## Crystals of space group P2/m that contain oxygen, calculated Debye temperature, density and Young's modulus

Below are Debye temperature, density and Young's modulus for 10 crystals of space group P2/m that contain oxygen. These are calculated values, obtained with r2SCAN in the unnamed plane-wave code.

\begin{tabular}{lrrr}
\hline
crystal & elastic Debye temperature (K) & density (g/cm³) & Young's modulus (GPa) \\
\hline
Mg3HgO4 & 484 & 6.502 & 175 \\
ZrHf3O8 & 511 & 8.263 & 275 \\
SiSn3O8 & 619 & 6.465 & 286 \\
SiGeSn2O8 & 688 & 6.287 & 326 \\
Mg3ZnO4 & 798 & 4.466 & 285 \\
SiGe3O8 & 847 & 5.804 & 408 \\
Si3SnO8 & 925 & 5.211 & 433 \\
ZrSi3O8 & 958 & 4.677 & 424 \\
Si3GeO8 & 1060 & 4.832 & 495 \\
TiSi3O8 & 1081 & 4.272 & 467 \\
\hline
\end{tabular}

A higher density tends to go with a lower Debye temperature. This is a tendency, not a strict rule. An exception: Si3SnO8 has a higher density than Mg3ZnO4 (5.211 g/cm³ against 4.466 g/cm³), yet its Debye temperature of 925 K is higher than the 798 K of Mg3ZnO4. The highest density is found for ZrHf3O8, with 8.263 g/cm³. The lowest is found for TiSi3O8, with 4.272 g/cm³.